This table contains 9 crystals of space group I4_1/amd that contain oxygen together with their electronic permittivity, effective electron mass and static permittivity, each calculated with PBE as implemented in VASP.

```
crystal  electronic relative permittivity  electron mass (mₑ)  static relative permittivity
SnO2                                4.302                0.20                         10.02
BiVO4                               5.673                1.24                         49.21
CaCu2O2                             6.410                0.27                         45.83
TiO2                                6.716                0.60                         59.47
NbBO4                               5.962                6.15                         18.06
HfO2                                4.080                0.62                         13.40
CaCrO4                              3.553                1.40                          8.96
ZrTiO4                              5.192                1.24                         25.88
ZrO2                                4.437                0.64                         16.75
```

The effective electron mass ranges from 0.20 mₑ for SnO2 to 6.15 mₑ for NbBO4. The data give no indication of a systematic dependence of the effective electron mass on the electronic permittivity. The effective electron mass in the series TiO2 0.60 mₑ, ZrO2 0.64 mₑ, HfO2 0.62 mₑ, where only one element changes down its group, shows no monotonic trend.